The following table summarises density of states near the Fermi level and Fermi velocity for 14 crystals that contain tantalum. The values were computed in CP2K at the PBE level. Mean atomic masses are given for reference and were obtained from the formulae, not from the calculations.

```
crystal,DOS within 0.2 eV of the Fermi level (states/eV per atom),mean Fermi velocity (×10⁵ m/s),mean atomic mass (u)
TaW3 (Fm-3m),0.394,7.535,183
TaW2Mo (P4/mmm),0.374,7.795,161
TaMo (CsCl type),0.630,7.570,138
TaGe (I4_1md),0.875,2.304,127
TaMo2 (CdI2 type),0.531,7.076,124
TaCo (WC type),1.288,2.766,120
ZrTaGe2 (Pmm2),0.473,5.639,104
TaNi3 (I4/mmm),0.390,4.249,89
TaAl2Ag (I4/mmm),0.679,3.101,86
TiTaSiGe (Cm),0.494,4.472,82
TaNbC2 (P4/mmm),0.337,8.670,74
TaNbB2 (Amm2),0.231,5.788,74
TiTaN2 (P3m1),0.719,2.782,64
TaVC2 (P4/mmm),0.510,5.165,64
```

- The highest density of states near the Fermi level in the table is found for TaCo (1.288 states/eV per atom), the lowest for TaNbB2 (0.231 states/eV per atom).
- A higher density of states near the Fermi level mostly goes with a lower Fermi velocity.
- The tendency does not hold for TaMo compared with TaNi3. With density of states near the Fermi level values of 0.630 states/eV per atom and 0.390 states/eV per atom, their Fermi velocities are 7.570 ×10⁵ m/s and 4.249 ×10⁵ m/s, so the Fermi velocity of TaMo is higher.
- For TaW3 (0.394 states/eV per atom) and TaNi3 (0.390 states/eV per atom), the density of states near the Fermi level is nearly the same, whereas the Fermi velocity is 7.535 ×10⁵ m/s for the former and 4.249 ×10⁵ m/s for the latter.